### Table of minimum direct gap and lattice parameter a: crystals of space group P4/nmm

I computed the minimum direct gap and lattice parameter a for 10 crystals of space group P4/nmm with PBE+D3(BJ), using SIESTA, and collect the results in the following table. Unlike the other columns, the mean atomic mass comes from the formula and not from any calculation.

| crystal | minimum direct gap (eV) | mean atomic mass (u) | a (Å) |
|---|---|---|---|
| BaIF | 4.18 | 94.41 | 4.6527 |
| NaLiO | 3.53 | 15.31 | 3.3451 |
| BaLiTeF | 2.89 | 72.72 | 4.4840 |
| BiClO | 2.65 | 86.81 | 3.9585 |
| BaAgTeF | 1.77 | 97.95 | 4.5296 |
| SnPbO2 | 1.53 | 89.48 | 3.9863 |
| BaCuTeF | 1.16 | 86.87 | 4.4203 |
| NaMgAs | 1.15 | 40.74 | 4.3535 |
| LiAgSe | 1.01 | 64.59 | 4.0005 |
| BaAuTeF | 0.92 | 120.22 | 4.5842 |

- Among these crystals, the lattice parameter a of BaIF is largest, at 4.6527 Å, while that of NaLiO is smallest, at 3.3451 Å.
- Crystals with a larger lattice parameter a mostly have a higher mean atomic mass as well.
- I note an exception in BaLiTeF and SnPbO2: BaLiTeF has the larger lattice parameter a (4.4840 Å, against 3.9863 Å for SnPbO2), while its mean atomic mass of 72.72 u is lower than the 89.48 u of SnPbO2.
- The mean lattice parameter a is 3.7633 Å among the 3 crystals that contain oxygen and 4.4321 Å among the others.
- In the series BaCuTeF 4.4203 Å, BaAgTeF 4.5296 Å, BaAuTeF 4.5842 Å, one element moves down its group and the lattice parameter a increases every time.

These results say nothing about whether each crystal can be made. A few exist only on paper.